# How crystals of space group Pnnm differ in density of states near the Fermi level, lattice parameter c and density

None of the values below were measured. The density of states near the Fermi level, lattice parameter c and density of these 6 crystals of space group Pnnm were calculated with r2SCAN+D3(BJ)+SOC in the unnamed code.

| crystal | DOS within 0.2 eV of the Fermi level (states/eV per atom) | c (Å) | density (g/cm³) |
|---|---|---|---|
| PtSn2 | 0.5 | 3.45 | 10.49 |
| Nb2C | 0.4 | 3.07 | 7.92 |
| Mo2C | 0.5 | 3.01 | 9.21 |
| W2C | 0.5 | 3.01 | 17.08 |
| PtGe2 | 0.3 | 2.92 | 10.84 |
| PtSi2 | 0.3 | 2.80 | 8.85 |

As a rule, density of states near the Fermi level and lattice parameter c rise together in this table. Not every pair fits. With a density of states near the Fermi level of 0.5 states/eV per atom, Mo2C is ahead of Nb2C at 0.4 states/eV per atom, but its lattice parameter c of 3.01 Å is smaller than the 3.07 Å of Nb2C.